**Mean nearest-neighbour distance and density of crystals that contain indium from calculation**

For 17 crystals that contain indium I calculated the mean nearest-neighbour distance and density with optB86b-vdW, running the calculations in VASP 6.6.1. The results are in the table that follows.

| crystal | structure | mean nearest-neighbour distance (Å) | density (g/cm³) |
|---|---|---|---|
| In2Ni3Ag | P-6m2 | 2.5913 | 8.50 |
| InAg2 | P6_3/mmc | 2.7995 | 9.64 |
| Al2GaInN4 | I-4 | 1.9406 | 5.12 |
| InSe | rock salt | 2.9378 | 6.35 |
| Ga2In4Sb5P | P3m1 | 2.6856 | 5.39 |
| AlInSbAs | P3m1 | 2.5768 | 4.80 |
| InS | rock salt | 2.8217 | 5.43 |
| Ga2InAu2 | P6_3/mmc | 2.6780 | 10.53 |
| GaInAs2 | R3m | 2.5203 | 5.32 |
| InPd | CsCl type | 2.8365 | 10.46 |
| GaInSb2 | P-4m2 | 2.7296 | 5.49 |
| InAu2 | P6_3/mmc | 2.8054 | 14.74 |
| InSe | P6_3/mmc | 2.6687 | 5.38 |
| Al2In2As3P | R3m | 2.4989 | 4.44 |
| GaInTeSe | P-3m1 | 2.6461 | 5.40 |
| In3TlS4 | I-42m | 2.7135 | 5.58 |
| Ga2In2As3P | R3m | 2.5028 | 5.12 |

The highest density in the table belongs to InAu2, at 14.74 g/cm³, and the lowest to Al2In2As3P, at 4.44 g/cm³. As a tendency, the density and the mean nearest-neighbour distance rise together in this table.

The tendency does not hold for Ga2InAu2 and InS. The density of Ga2InAu2 is 10.53 g/cm³ and that of InS is 5.43 g/cm³, but the mean nearest-neighbour distance of Ga2InAu2, 2.6780 Å, is smaller than the 2.8217 Å of InS. Comparing In2Ni3Ag with Ga2In4Sb5P gives another exception. With 8.50 g/cm³ against 5.39 g/cm³, the density of In2Ni3Ag is higher, whereas its mean nearest-neighbour distance is smaller: 2.5913 Å against 2.6856 Å. Of the crystals in the table, 4 contain arsenic. Their mean density is 4.92 g/cm³, while the others average 7.54 g/cm³.